Maximum atomic spin moment and formation energy in a set of crystals that contain oxygen

The table below lists the maximum atomic spin moment and formation energy of 8 crystals that contain oxygen, all calculated with LDA in Quantum ESPRESSO.

| crystal | max. spin moment of an atom (μB) | formation energy (eV/atom) |
|---|---|---|
| SrRuO3 (I4/mcm) | 0.5 | -2.180 |
| V4ZnCdO8 (F-43m) | 0.4 | -2.270 |
| ZnCu2SnO4 (P-3m1) | 0.0 | -1.037 |
| Ca3Fe2O6 (I4/mmm) | 2.2 | -2.542 |
| Sr2RuPbO6 (I4/m) | 1.1 | -2.082 |
| Mn2MoSnO7 (Cm) | 3.7 | -1.773 |
| MnCo2O4 (spinel) | 3.3 | -1.483 |
| TiV2WO8 (Cmmm) | 1.0 | -2.812 |

In this set, the maximum atomic spin moment does not follow the formation energy in any recognisable way.